For each of 9 gallium-doped crystals, the density of states near the Fermi level, change in volume per atom and substitution energy were calculated with PBEsol using VASP and are given in the table below.

| crystal | crystal structure | defect | DOS within 0.4 eV of the Fermi level (states/eV per atom) | change in volume (%) | substitution energy (eV) |
|---|---|---|---|---|---|
| In2SbAs | R3m | Ga-doped, cell of 28 atoms | 0.06 | −1.20 | 0.09 |
| IrO2 | rutile | Ga-doped, cell of 24 atoms | 0.45 | −0.60 | −2.63 |
| Ti4AlSbC2 | P-6m2 | Ga-doped, cell of 32 atoms | 0.50 | −0.26 | −0.25 |
| Ti2NbAl9 | C2/m | Ga-doped, cell of 36 atoms | 0.36 | −0.18 | −0.04 |
| Al3Cu | P-3m1 | Ga-doped, cell of 36 atoms | 0.32 | −0.02 | 0.08 |
| Si5Sn3 | P3m1 | Ga-doped, cell of 32 atoms | 0.19 | 0.27 | −0.02 |
| Al2In | CdI2 type | Ga-doped, cell of 27 atoms | 0.42 | 0.34 | −0.07 |
| CrO2 | P4_2/mnm | Ga-doped, cell of 24 atoms | 0.37 | 0.64 | 1.26 |
| MnO2 | P4_2/mnm | Ga-doped, cell of 24 atoms | 0.27 | 1.24 | 0.77 |

Of all entries, Ga-doped CrO2 has the highest substitution energy (1.26 eV). The lowest belongs to Ga-doped IrO2 (−2.63 eV). Crystals with a higher substitution energy mostly have a lower density of states near the Fermi level. One exception is Ga-doped CrO2 against Ga-doped Si5Sn3: Ga-doped CrO2 has the higher substitution energy (1.26 eV against −0.02 eV), yet its density of states near the Fermi level is higher (0.37 states/eV per atom against 0.19 states/eV per atom). Defect energies are for neutral defects, with atoms exchanged with the pure elements.